# Results for point defects in crystals that contain indium: distance to the site's neighbours, change in volume per atom and maximum gap near the Fermi level

Below are the distance to the site's neighbours, change in volume per atom and maximum gap near the Fermi level of 9 point defects in crystals that contain indium. They were calculated with the unnamed code, using PBEsol.

\begin{tabular}{lrrrrr}
\hline
crystal & crystal structure & defect & mean distance to neighbours (Å) & change in volume (\%) & max. gap near the Fermi level (eV) \\
\hline
TaInO4 & P2/c & Zn-doped, cell of 24 atoms & 2.114 & -1.5 & 3.7 \\
ScAlInN3 & P-3m1 & Hf-doped, cell of 48 atoms & 2.202 & 0.3 & 1.6 \\
Al5In3N8 & Pm & Ti-doped, cell of 32 atoms & 1.962 & -1.1 & 1.6 \\
AlGa2In2P5 & Cm & Se-doped, cell of 30 atoms & 2.555 & 1.3 & 1.2 \\
Na3InP2O8 & C2/m & Se-doped, cell of 42 atoms & 2.187 & 4.5 & 3.0 \\
InCuO2 & R-3m & Al-doped, cell of 28 atoms & 1.948 & -4.3 & 0.5 \\
AlIn4As2P3 & R3m & 11.1\% C & 2.112 & -3.4 & 0.3 \\
ScZnInO4 & R3m & Ge-doped, cell of 28 atoms & 2.007 & -1.2 & 1.5 \\
InAg2BiS4 & Pmn2\_1 & 12.5\% Cl & 2.798 & 0.5 & 0.7 \\
\hline
\end{tabular}

As a tendency, the distance to the site's neighbours was larger for crystals with a larger change in volume per atom. Ti-doped Al5In3N8 and Zn-doped TaInO4 did not follow this tendency. Ti-doped Al5In3N8 had the larger change in volume per atom of the two (-1.1 % against -1.5 %), but its distance to the site's neighbours of 1.962 Å was smaller than the 2.114 Å of Zn-doped TaInO4. The largest change in volume per atom was found for Se-doped Na3InP2O8, at 4.5 %. The smallest change in volume per atom belonged to Al-doped InCuO2, at -4.3 %.